Table of electron affinity and ionisation energy for films that contain zinc

The table lists electron affinity and ionisation energy for 20 films that contain zinc, calculated with PBE+D3(BJ) in VASP 6.6.1. The calculations used structures previously relaxed with PBEsol.

| crystal | crystal structure | film | electron affinity (eV) | ionisation energy (eV) |
|---|---|---|---|---|
| BaZnAsF(100) | P4/nmm | 8.4 Å | 2.580 | 3.575 |
| ZnTe(10-10) | wurtzite | 3.7 Å | 3.097 | 5.301 |
| MgZnO2(110) | P4/mmm | 10.6 Å | 3.157 | 4.461 |
| NaZnP(100) | P4/nmm | 10.0 Å | 3.159 | 3.774 |
| Zn2SeS(11-20) | R3m | 3.9 Å | 3.223 | 5.888 |
| Mg2Zn3S5(11-20) | R3m | 7.7 Å | 3.298 | 6.169 |
| Zn3BeSeS3(11-20) | R3m | 9.4 Å | 3.364 | 5.867 |
| CdZnS2(11-20) | P3m1 | 3.9 Å | 3.492 | 6.212 |
| Zn3SeS2(11-20) | P3m1 | 7.7 Å | 3.558 | 5.889 |
| ZnCd2Te3(11-20) | P3m1 | 9.0 Å | 3.628 | 5.230 |
| MgZnGe3O8(100) | – | 10 Å, Zn at the surface | 3.640 | 6.776 |
| ZnHg2Te2Se(100) | Imm2 | 4.4 Å | 3.797 | 5.051 |
| Mg2ZnO3(10-10) | P-3m1 | 10.4 Å | 3.858 | 3.901 |
| Zn3Cd2S5(11-20) | R3m | 7.8 Å | 3.870 | 6.119 |
| ZnCd2SeS2(100) | Imm2 | 6.1 Å | 3.941 | 5.799 |
| ZnO(001) | rock salt | 12.8 Å | 4.247 | 5.072 |
| Zn3Hg2SeS4(11-20) | R3m | 7.9 Å | 4.263 | 5.908 |
| ZnSnSbAs(11-20) | R3m | 10.6 Å | 4.428 | 4.799 |
| InGaZnO4(11-20) | R3m | 8.3 Å | 4.605 | 6.040 |
| ZnGeAs2(11-20) | R3m | 8.0 Å | 4.607 | 4.833 |

No clear relation between ionisation energy and electron affinity appears in this table. Zn2SeS(11-20) and Zn3Hg2SeS4(11-20) have nearly the same ionisation energy, 5.888 eV and 5.908 eV, but clearly different electron affinities, 3.223 eV and 4.263 eV.